Films with (001) faces that contain cobalt compared by surface energy and mean nearest-neighbour distance

The table below lists the surface energy and mean nearest-neighbour distance of 7 films with (001) faces that contain cobalt. I calculate all values with MACE-MPA-0 in MACE.

| crystal | crystal structure | film | surface energy (J/m²) | mean nearest-neighbour distance (Å) |
|---|---|---|---|---|
| Li2MnCoAs2(001) | P-4m2 | 12.5 Å | 0.325 | 2.52 |
| FeCoNi(001) | P2/m | 12.2 Å | 2.301 | 2.46 |
| CoCu(001) | P2/m | 18.2 Å | 1.603 | 2.46 |
| Co3Ni2Si10(001) | C2/m | 8.1 Å | 1.732 | 2.29 |
| CoCuTe4(001) | P2_1/c | 12.7 Å | 0.276 | 2.57 |
| Co(001) | Fd-3m | 4.3 Å | 2.469 | 2.29 |
| CoIrSiGe(001) | P2_1 | 14.3 Å | 1.788 | 2.37 |

On the whole, the surface energy falls as the mean nearest-neighbour distance rises: where the mean nearest-neighbour distance is larger, the surface energy tends to be lower. Compare FeCoNi(001) with Co3Ni2Si10(001). The mean nearest-neighbour distance is 2.46 Å for FeCoNi(001) and 2.29 Å for Co3Ni2Si10(001). The surface energy is 2.301 J/m² and 1.732 J/m². So FeCoNi(001) has the larger mean nearest-neighbour distance and yet the higher surface energy.